**Summary of change in volume per atom, substitution energy and distance to the site's neighbours across point defects in crystals that contain indium**

You'll find 6 point defects in crystals that contain indium listed below together with their change in volume per atom, substitution energy and distance to the site's neighbours, each calculated with SG4 using VASP.

```
crystal	crystal structure	defect	change in volume (%)	substitution energy (eV)	mean distance to neighbours (Å)
InN	wurtzite	Bi-doped, cell of 36 atoms	1.51	1.797	2.2960
GaInCuAgSe4	I-4	Pb-doped, cell of 32 atoms	4.93	1.165	2.8890
InP	rock salt	Ge-doped, cell of 32 atoms	0.93	0.553	2.8137
Al6InSb7	R3m	Ga-doped, cell of 56 atoms	-0.70	-0.239	2.6324
In2Ni3Se2	R-3m	S-doped, cell of 28 atoms	-0.71	-0.324	2.1443
InPt7	Fm-3m	Ga-doped, cell of 64 atoms	-0.45	-0.386	2.7520
```

The distance to the site's neighbours ranges from 2.1443 Å for S-doped In2Ni3Se2 up to 2.8890 Å for Pb-doped GaInCuAgSe4. On the whole, crystals with a larger change in volume per atom also have a larger distance to the site's neighbours, though not without exceptions. There are exceptions, such as Bi-doped InN compared with Ga-doped InPt7. The change in volume per atom is larger for Bi-doped InN, at 1.51 % rather than -0.45 %, and yet the distance to the site's neighbours is smaller, at 2.2960 Å rather than 2.7520 Å.

All defects here are neutral, with energies given for exchange of atoms with the pure elements.